# Crystals of space group P4_2/mnm that contain oxygen: volume per atom, density and formation energy

The following table gives calculated values of volume per atom, density and formation energy for 7 crystals of space group P4_2/mnm that contain oxygen. All calculations used MACE-MPA-0+D3(BJ) and were run in MACE 0.3.16.

```
crystal,volume per atom (Å³),density (g/cm³),formation energy (eV/atom)
HfO2,12.574,9.266,-3.764
MgBi2O6,13.057,7.606,-1.503
SnO2,12.329,6.766,-1.937
ZnO,12.727,5.309,-1.534
Al2TeO6,9.765,5.244,-2.418
TiO2,10.477,4.220,-3.216
SrLi4B2O6,10.721,2.776,-2.626
```

The density ranges from 2.776 g/cm³ for SrLi4B2O6 to 9.266 g/cm³ for HfO2. Crystals with a higher density tend to have a larger volume per atom as well.

An exception: Al2TeO6 has a higher density than SrLi4B2O6 (5.244 g/cm³ and 2.776 g/cm³), but the volume per atom of Al2TeO6, 9.765 Å³, is smaller than that of SrLi4B2O6, 10.721 Å³. Recall that density = (mean atomic mass) / (volume per atom). For masses in u and volumes in Å³, the factor 1.6605 converts the result to g/cm³. ZnO and Al2TeO6 have nearly the same density, 5.309 g/cm³ and 5.244 g/cm³, but clearly different volumes per atom: 12.727 Å³ and 9.765 Å³.